The table below lists the calculated minimum direct gap and effective hole mass of 9 crystals that contain lead. All values were obtained with PBE in CP2K.

```
crystal,minimum direct gap (eV),hole mass (mₑ)
La2SnPbO6 (R-3),2.94,2.10
SrZr3Pb2O9 (Amm2),3.34,1.79
Sc2SnPbO6 (Pmn2_1),2.02,1.62
Sr3Zr2PbO9 (P4/mmm),1.37,1.38
LaNbPb2O6 (C2/m),1.98,0.89
WPbO4 (I4_1/amd),3.81,0.81
La2TiPbO6 (I4/m),1.73,0.55
MgPbSeS (R3m),1.07,0.29
K2SnPbBr6 (P4/mmm),1.01,0.11
```

Read row by row, the table suggests that the effective hole mass mostly follows the minimum direct gap upward. One departure from the rule concerns WPbO4 and Sc2SnPbO6. Although WPbO4 has the larger minimum direct gap (3.81 eV, compared with 2.02 eV), its effective hole mass of 0.81 mₑ is smaller than the 1.62 mₑ of Sc2SnPbO6. The largest minimum direct gap in the table belongs to WPbO4 (3.81 eV), the smallest to K2SnPbBr6 (1.01 eV). These calculations do not reveal whether each crystal can be made in practice. Some of the structures considered here are purely hypothetical.